# Computed density of states near the Fermi level, density, maximum zone-centre phonon frequency without LO shift and formation energy for crystals of three elements

Below are calculated density of states near the Fermi level, density, maximum zone-centre phonon frequency without LO shift and formation energy for 10 crystals of three elements. The values come from PBE calculations run in the unnamed code.

```
crystal	structure	DOS within 0.2 eV of the Fermi level (states/eV per atom)	density (g/cm³)	max. phonon at Γ, no LO shift (cm⁻¹)	formation energy (eV/atom)
InAg2Sn	P-6m2	0.40	8.416	135.44	0.059
KYAg8	C2/m	0.33	7.212	167.39	-0.006
Y3Mg4Sc	Im-3m	1.29	3.204	230.35	-0.076
TaWMo2	Cmm2	0.44	14.085	242.50	-0.064
MgGa2As2	R-3m	0.09	4.737	256.70	-0.332
HgPd3C	Pm-3m	0.71	11.950	322.76	0.119
Pt2SiGe	Pmc2_1	0.25	12.611	370.25	-0.552
NbMoN2	R-3m	0.68	8.580	522.52	-0.484
GaCuO2	P3m1	0.41	5.477	545.73	-1.011
WMo3N4	C2/m	0.46	10.846	604.97	-0.342
```

Where the formation energy is higher, the maximum zone-centre phonon frequency without LO shift is usually lower. HgPd3C and Y3Mg4Sc do not follow this: HgPd3C has the higher formation energy (0.119 eV/atom against -0.076 eV/atom), but its maximum zone-centre phonon frequency without LO shift is higher (322.76 cm⁻¹ against 230.35 cm⁻¹). In the table, InAg2Sn has the lowest maximum zone-centre phonon frequency without LO shift, 135.44 cm⁻¹, and WMo3N4 the highest, 604.97 cm⁻¹. Splitting the table into the 3 crystals that contain molybdenum and the rest gives mean maximum zone-centre phonon frequencies without LO shift of 456.66 cm⁻¹ and 289.80 cm⁻¹.

PBE usually gives volumes slightly larger than measured, and so densities slightly too low.